## Gallium-doped crystals, calculated change in volume per atom, distance to the site's neighbours and maximum gap near the Fermi level

Below are change in volume per atom, distance to the site's neighbours and maximum gap near the Fermi level of 12 gallium-doped crystals. All values come from r2SCAN calculations in VASP 6.6.1.

```
crystal   crystal structure                      defect  change in volume (%)  mean distance to neighbours (Å)  max. gap near the Fermi level (eV)
In2S3                  R-3c  Ga-doped, cell of 30 atoms                 -1.58                           2.5127                                 1.0
AlInAsP                P3m1  Ga-doped, cell of 36 atoms                 -0.10                           2.4629                                 1.2
Si                  diamond  Ga-doped, cell of 32 atoms                  0.39                           2.3877                                 0.7
Si3Ge                 P-3m1  Ga-doped, cell of 32 atoms                 -0.01                           2.3876                                 0.4
Mg2C           antifluorite  Ga-doped, cell of 24 atoms                 -1.02                           2.2905                                 1.1
Sc2AlN3                Cmcm  Ga-doped, cell of 24 atoms                  1.00                           2.2116                                 0.9
ZnSnO3                  R-3  Ga-doped, cell of 40 atoms                  0.41                           2.0614                                 1.9
HfSn3O8                Pmmm  Ga-doped, cell of 24 atoms                 -1.40                           2.0123                                 2.4
Al2InN3                P3m1  Ga-doped, cell of 36 atoms                  0.51                           1.9953                                 1.0
Zn2Sn3O8             P6_3mc  Ga-doped, cell of 26 atoms                  1.46                           1.9471                                 1.6
SiO2               P4_2/mnm  Ga-doped, cell of 24 atoms                  3.59                           1.9115                                 6.1
BN              zinc blende  Ga-doped, cell of 54 atoms                  3.17                           1.7861                                 4.8
```

Ga-doped SiO2 has the largest maximum gap near the Fermi level in the table, 6.1 eV. The smallest maximum gap near the Fermi level, 0.4 eV, belongs to Ga-doped Si3Ge. The maximum gap near the Fermi level and the distance to the site's neighbours largely run against each other: a larger maximum gap near the Fermi level usually comes with a smaller distance to the site's neighbours. Against this tendency, Ga-doped AlInAsP has a larger maximum gap near the Fermi level than Ga-doped Sc2AlN3 (1.2 eV against 0.9 eV) and still a larger distance to the site's neighbours (2.4629 Å against 2.2116 Å).